# Lattice parameter b, mean nearest-neighbour distance and density of crystals of space group Pm

The table below lists lattice parameter b, mean nearest-neighbour distance and density for 11 crystals of space group Pm. All values are calculated, using optB88-vdW in VASP.

```
crystal      b (Å)  mean nearest-neighbour distance (Å)  density (g/cm³)
TiTaWN3       2.90                                2.169           12.195
Ni4Si3Ge      3.41                                2.302            6.376
NiPtSiGe      3.57                                2.387            9.940
WMoS4         3.22                                2.428            6.046
CoPd2PtGe4    3.58                                2.455            9.845
NiPd2PtGe4    3.65                                2.475            9.694
Pd2PtRuGe4    3.67                                2.498           10.029
GeSnSeS3      3.64                                2.523            4.446
Ga2TeSe       3.99                                2.526            5.056
GeSnSe3S      3.73                                2.594            5.252
Ga2In2Sb3As   4.46                                2.640            5.362
```

Of all these crystals, Ga2In2Sb3As has the largest mean nearest-neighbour distance and TiTaWN3 the smallest. The values are 2.640 Å and 2.169 Å. If you sort by mean nearest-neighbour distance, the lattice parameter b mostly rises along with it. A larger mean nearest-neighbour distance tends to mean a larger lattice parameter b. It doesn't hold for every pair. WMoS4 has a mean nearest-neighbour distance of 2.428 Å and Ni4Si3Ge one of 2.302 Å. Still, the lattice parameter b of WMoS4 (3.22 Å) is smaller than that of Ni4Si3Ge (3.41 Å).